### Calculated band gaps of crystals of 5 elements

Below are the band gaps of 17 crystals of 5 elements. They were calculated with AM05. The program was VASP. Before these calculations, the structures were relaxed with another method. That method was PBE. The column for mean atomic mass needs no calculation. It is taken from the chemical formula.

```
crystal        structure  mean atomic mass (u)  band gap (eV)
AlGaIn6Sb4As4         Pm                 98.27           0.00
GeSnBi2Sb2S8          P2                 79.24           0.00
AlGa4Sb3AsP           Cm                 77.71           0.18
AlGa4Sb3AsP           P1                 77.71           0.20
Ba4Zr2Hf2S11O     I4/mmm                 72.87           0.55
Fe2Co6Ni6PdPt       I4mm                 69.93           0.00
Ba2ZrHfS3O3         Cmmm                 68.86           0.98
Ba2ZrHfSO5          Imma                 65.64           2.41
Ba2NaCu2AgO4         P-1                 59.66           1.50
LaMnTlMoO6         F-43m                 59.02           0.00
CaLaTlMoO6         F-43m                 57.53           1.57
LaMgTlMoO6         F-43m                 55.95           1.15
K2La2ZrSn3O12       I4mm                 49.77           2.45
Na12CuAgAu2O8       Amm2                 40.38           1.47
ScAl2Ga2InN6          Cm                 36.44           1.88
MgZnSiGeO6            R3                 28.64           3.40
CsRbP2H4O8            Pm                 25.77           5.12
```

- The table shows a tendency. The band gap mostly falls as the mean atomic mass grows.
- Ba4Zr2Hf2S11O and LaMnTlMoO6 form an exception. Ba4Zr2Hf2S11O has the higher mean atomic mass of the two, with 72.87 u against 59.02 u. Its band gap, however, is larger, with 0.55 eV against 0.00 eV.
- Another counterexample involves Ba2ZrHfSO5 and LaMgTlMoO6. Of the two, Ba2ZrHfSO5 has the higher mean atomic mass: 65.64 u, while LaMgTlMoO6 has 55.95 u. Still, Ba2ZrHfSO5 has a band gap of 2.41 eV, which is larger than the 1.15 eV of LaMgTlMoO6.
- The 4 crystals that contain antimony have a mean band gap of 0.10 eV. The remaining crystals have a mean of 1.73 eV.